## Calculated ionisation energy, electron affinity and band gap across films with (100) faces

In what follows, 8 films with (100) faces are compared by their ionisation energy, electron affinity and band gap, all calculated with HSE06@PBE in GPAW 26.7.0. All structures had first been relaxed with r2SCAN.

```
crystal	crystal structure	film	ionisation energy (eV)	electron affinity (eV)	band gap (eV)
Al2GaAs3(100)	Imm2	12.1 Å	5.6	3.893	1.697
KAuS(100)	Cmcm	9.4 Å	4.9	2.027	2.919
HfO2(100)	I4_1/amd	6.0 Å	7.6	1.762	5.885
RbAuI3(100)	C2/m	5.9 Å	5.6	4.190	1.371
In2O3(100)	C2/m	17.4 Å	7.4	5.333	2.106
BaTeS2(100)	P-42_1m	10.8 Å	5.6	3.786	1.840
Al2O3(100)	C2/m	17.2 Å	8.1	1.917	6.229
AlGa4As5(100)	Imm2	8.1 Å	5.4	3.728	1.689
```

As a rule, the band gap tends to be smaller where the electron affinity is larger. Against this tendency, In2O3(100) has a larger electron affinity than AlGa4As5(100) (5.333 eV against 3.728 eV) but a larger band gap (2.106 eV against 1.689 eV). Of the crystals listed, Al2O3(100) has the largest band gap, 6.229 eV, and RbAuI3(100) the smallest, 1.371 eV. On average, the band gap is 4.740 eV for the 3 crystals that contain oxygen, against 1.903 eV for the rest.